The table below lists the work function, density of states near the Fermi level and surface energy of 8 films with (010) faces, as they were calculated with r2SCAN in GPAW 26.7.0.

| crystal | crystal structure | film | work function (eV) | DOS within 0.2 eV of the Fermi level (states/eV per atom) | surface energy (J/m²) |
|---|---|---|---|---|---|
| CuAsS(010) | Pnma | 3.8 Å | 5.1 | 0.151 | 0.4 |
| NiSi(010) | Pmmn | 8.1 Å | 5.0 | 0.279 | 1.7 |
| AlCuAg2(010) | Cm | 8.9 Å | 4.0 | 0.310 | 1.3 |
| PtIrSiGe(010) | Pmn2_1 | 11.0 Å | 4.9 | 0.526 | 2.1 |
| TiIrSi2(010) | Pmc2_1 | 9.3 Å | 4.8 | 0.612 | 1.6 |
| CoNiGe2(010) | Pmn2_1 | 10.6 Å | 4.8 | 0.729 | 2.4 |
| TiAl2(010) | Pmmn | 5.6 Å | 4.0 | 0.884 | 1.6 |
| Ti3MoN2(010) | Imm2 | 4.2 Å | 3.3 | 0.889 | 1.9 |

As a tendency, the density of states near the Fermi level decreased across the table as the work function increased. This did not hold for TiIrSi2(010) and AlCuAg2(010). The work function of TiIrSi2(010) was larger (4.8 eV against 4.0 eV), while its density of states near the Fermi level was higher (0.612 states/eV per atom against 0.310 states/eV per atom). Of all the crystals listed, Ti3MoN2(010) had the highest density of states near the Fermi level and CuAsS(010) the lowest. The mean density of states near the Fermi level was 0.795 states/eV per atom for the 3 crystals that contain titanium and 0.399 states/eV per atom for the others.